### Computed volume per atom and density of crystals that contain oxygen

For 10 crystals that contain oxygen, the volume per atom and density listed in the table are results of calculations carried out with SevenNet at the SevenNet-l3i5 level. The mean atomic mass given in the table is not a calculated result but follows directly from the chemical formula.

| crystal | structure | mean atomic mass (u) | volume per atom (Å³) | density (g/cm³) |
|---|---|---|---|---|
| SiO2 | P4_2/mnm | 20.0 | 8.042 | 4.1 |
| TiV3O8 | Cmmm | 27.4 | 10.398 | 4.4 |
| Ca3As2O8 | R-3m | 30.6 | 13.143 | 3.9 |
| Y2Si2O7 | C2/m | 31.5 | 13.425 | 3.9 |
| HfSi2SnO8 | Imm2 | 40.1 | 10.359 | 6.4 |
| Mg3Mn2Cd3O8 | Pmm2 | 40.5 | 11.620 | 5.8 |
| LaYNb2O8 | P2 | 45.1 | 13.395 | 5.6 |
| La2NiO4 | I4/mmm | 57.2 | 13.732 | 6.9 |
| CsLuSn2O6 | I-42m | 64.1 | 13.810 | 7.7 |
| GaPb2BiO6 | Fm-3m | 78.9 | 13.891 | 9.4 |

On the whole, the volume per atom and the mean atomic mass rise together: where the volume per atom is larger, the mean atomic mass is usually higher too. One pair that goes against it is Ca3As2O8 and HfSi2SnO8. Although Ca3As2O8 has the larger volume per atom, 13.143 Å³ compared with 10.359 Å³, its mean atomic mass of 30.6 u is lower than the 40.1 u of HfSi2SnO8. The largest volume per atom in the set belongs to GaPb2BiO6 (13.891 Å³), and the smallest to SiO2 (8.042 Å³).